Listed below are 13 point defects in crystals that contain sulfur together with their gap between filled and empty levels and defect formation energy. All values were calculated with PBE+D3(BJ) using GPAW.

```
crystal,crystal structure,defect,gap between filled and empty levels (eV),defect formation energy (eV)
SeS2,C2,"S-on-Se antisite, cell of 24 atoms",1.28,-0.044
ZrSn4S10,P-3m1,"S vacancy (site 3 of 5), cell of 44 atoms",0.67,1.763
Sn2Se3S,P3m1,"S-on-Sn antisite (next to 6 Se), cell of 24 atoms",0.61,2.093
W3MoSe6S2,P3m1,"O interstitial, cell of 37 atoms",0.59,0.117
SnS2,P6_3mc,"S vacancy (site 2 of 2), cell of 23 atoms",0.54,1.873
Ga8Se5S3,P3m1,"Se vacancy (site 5 of 5), cell of 47 atoms",0.50,2.558
PtSnS4,P2/m,"S vacancy (next to 2 Pt and 1 Sn), −2.25% biaxial strain in the (001) plane, cell of 23 atoms",0.30,2.041
WMoS4,P-6m2,"S vacancy (next to 3 Mo), cell of 23 atoms",0.15,3.344
Hf2TiSe3S3,P3m1,"S-on-Se antisite (site 2 of 3), cell of 36 atoms",0.08,-0.583
HfTiS4,P-3m1,"Ti-on-Hf antisite, cell of 24 atoms",0.08,0.778
ZrSn3Se5S3,Pm,"Zr interstitial, cell of 25 atoms",0.00,-2.750
Hf2TiS6,C2/m,"Hf vacancy, cell of 26 atoms",0.00,7.885
SbSBr,Pnma,"Br vacancy, cell of 23 atoms",0.00,2.504
```

The gap between filled and empty levels cannot be told from the defect formation energy here, since no clear relation between the two is found. The mean gap between filled and empty levels is 0.05 eV for the 3 crystals that contain titanium and 0.46 eV for all others.

The energies listed are for neutral defects. Atoms removed or added are exchanged with the pure elements.